# Computed distance to the site's neighbours, change in volume per atom and substitution energy for cadmium-doped crystals

The distance to the site's neighbours, change in volume per atom and substitution energy of 15 cadmium-doped crystals are listed in the table below. All values were calculated with r2SCAN in the unnamed code.

| crystal | crystal structure | defect | mean distance to neighbours (Å) | change in volume (%) | substitution energy (eV) |
|---|---|---|---|---|---|
| Sc2O3 | C2/m | Cd-doped, cell of 45 atoms | 2.2658 | 1.32 | 8.45 |
| Ta2O5 | C2/c | Cd-doped, cell of 28 atoms | 2.1845 | 2.20 | 12.58 |
| WSi2 | I4/mmm | Cd-doped, cell of 27 atoms | 2.6934 | 2.30 | 2.92 |
| Si2N2O | Cmc2_1 | Cd-doped, cell of 40 atoms | 2.1180 | 2.40 | 9.12 |
| TiAlCu2 | Heusler | Cd-doped, cell of 32 atoms | 2.6694 | 1.05 | 0.97 |
| CuPd | CsCl type | Cd-doped, cell of 32 atoms | 2.6696 | 1.77 | −0.66 |
| MgIn7 | Fm-3m | Cd-doped, cell of 32 atoms | 3.3175 | 0.44 | 0.36 |
| PtN2 | Pa-3 | Cd-doped, cell of 48 atoms | 2.2068 | 1.61 | 2.55 |
| AlGa | Pm | Cd-doped, cell of 32 atoms | 2.9384 | 1.56 | 0.53 |
| In7Sb3As4 | C2 | Cd-doped, cell of 28 atoms | 2.6940 | −0.54 | 0.73 |
| SiC | P6_3mc | Cd-doped, cell of 48 atoms | 2.1629 | 2.03 | 5.92 |
| Zn3Ag3Sn2 | Pmm2 | Cd-doped, cell of 32 atoms | 2.9779 | −0.51 | −0.59 |
| GaInHgTe4 | I-4 | Cd-doped, cell of 35 atoms | 2.8269 | −0.65 | 0.76 |
| GaAlP2 | R3m | Cd-doped, cell of 28 atoms | 2.5328 | 1.26 | 1.65 |
| ThIr | Cmcm | Cd-doped, cell of 24 atoms | 3.1324 | 1.95 | 2.10 |

- Across the table, a larger distance to the site's neighbours mostly coincides with a lower substitution energy.
- Counter to the trend, Cd-doped ThIr shows a substitution energy of 2.10 eV, which is higher than the −0.66 eV found for Cd-doped CuPd, even though Cd-doped ThIr has the larger distance to the site's neighbours (3.1324 Å against 2.6696 Å).
- The substitution energy is highest for Cd-doped Ta2O5 (12.58 eV) and lowest for Cd-doped CuPd (−0.66 eV).
- A similar distance to the site's neighbours does not imply a similar substitution energy, as shown by Cd-doped Ta2O5 (2.1845 Å, 12.58 eV) and Cd-doped SiC (2.1629 Å, 5.92 eV).
- A mean substitution energy of 10.05 eV is obtained for the 3 crystals that contain oxygen, and one of 1.44 eV for the rest.

The defects are treated as neutral, and their energies refer to atoms exchanged with the pure elements.